Here we give the mean nearest-neighbour distance and density of 9 crystals of space group R3m that contain nitrogen. The values come from SevenNet-0 calculations in SevenNet 0.13.0. Note one point about the mean atomic mass. It is taken from the formula, not calculated.

| crystal | mean nearest-neighbour distance (Å) | density (g/cm³) | mean atomic mass (u) |
|---|---|---|---|
| Si2GeN4 | 1.8630 | 4.8 | 26.40 |
| TaMoCN | 2.1668 | 11.6 | 75.73 |
| YSc3InN5 | 2.2960 | 5.5 | 40.86 |
| Al2B3N5 | 1.6316 | 3.3 | 15.64 |
| TaVCN | 2.1176 | 10.6 | 64.48 |
| TiVCN | 2.0821 | 5.5 | 31.21 |
| TiNb3CN3 | 2.1806 | 7.3 | 47.58 |
| Ga2PN | 2.0878 | 4.6 | 46.11 |
| HfSiGe4N8 | 1.9507 | 6.8 | 43.51 |

In most cases, a crystal with a higher density also has a higher mean atomic mass. This is a tendency, not a law. Ga2PN and TiVCN are a counterexample. With 5.5 g/cm³ against 4.6 g/cm³, TiVCN has the higher density. But its mean atomic mass is lower: 31.21 u, against 46.11 u for Ga2PN.

Why is Ga2PN less dense than TiVCN when its atoms are heavier? Each atom takes up more room, 16.74 Å³ against 9.41 Å³. Density is mean atomic mass over volume per atom. The larger volume wins. The density is highest for TaMoCN (11.6 g/cm³) and lowest for Al2B3N5 (3.3 g/cm³). Group the crystals that contain carbon. There are 4 of them, with a mean density of 8.8 g/cm³. The others average 5.0 g/cm³.